# Summary of Poisson's ratio, estimated Vickers hardness and formation energy in crystals of four elements

This table covers 13 crystals of four elements. Their Poisson's ratio, estimated Vickers hardness and formation energy were calculated in UPET at the PET-OMAD-S level.

| crystal | Poisson's ratio | estimated Vickers hardness (GPa) | formation energy (eV/atom) |
|---|---|---|---|
| SiGe4SnC6 (Cm) | 0.20 | 19 | 0.38 |
| Si4GeSnC6 (Cm) | 0.21 | 21 | 0.09 |
| AlB2SbP2 (P3m1) | 0.26 | 9 | −0.01 |
| AlGa2In3Sb6 (C222) | 0.27 | 4 | −0.09 |
| Al2In6Sb7As (Cm) | 0.30 | 3 | −0.10 |
| Al3GaInSb5 (Cm) | 0.27 | 4 | −0.10 |
| AlGa7Sb2As6 (R3) | 0.26 | 5 | −0.16 |
| GaIn3As3P (R3m) | 0.30 | 4 | −0.19 |
| Ga3SbAsP (Cm) | 0.25 | 6 | −0.26 |
| SiGe4SnN8 (R3m) | 0.22 | 24 | −0.26 |
| Al3In2SbAs4 (Cm) | 0.29 | 4 | −0.27 |
| Al3GaAs2P2 (Pm) | 0.27 | 6 | −0.46 |
| Si3Ge2SnN8 (Pm) | 0.29 | 11 | −0.57 |

Broadly, a higher Poisson's ratio goes with a lower estimated Vickers hardness in this set. Si3Ge2SnN8 runs against this trend: its Poisson's ratio is higher than that of AlGa7Sb2As6 (0.29 against 0.26), yet its estimated Vickers hardness, at 11 GPa, is higher than the 5 GPa of AlGa7Sb2As6. Likewise, the estimated Vickers hardness of SiGe4SnN8 is higher than that of SiGe4SnC6 (24 GPa against 19 GPa), even though SiGe4SnN8 has the higher Poisson's ratio, 0.22 compared with 0.20. In this set, the estimated Vickers hardness is highest for SiGe4SnN8 (24 GPa) and lowest for Al2In6Sb7As (3 GPa). These results say nothing about whether each crystal can be made, and some are known only on paper.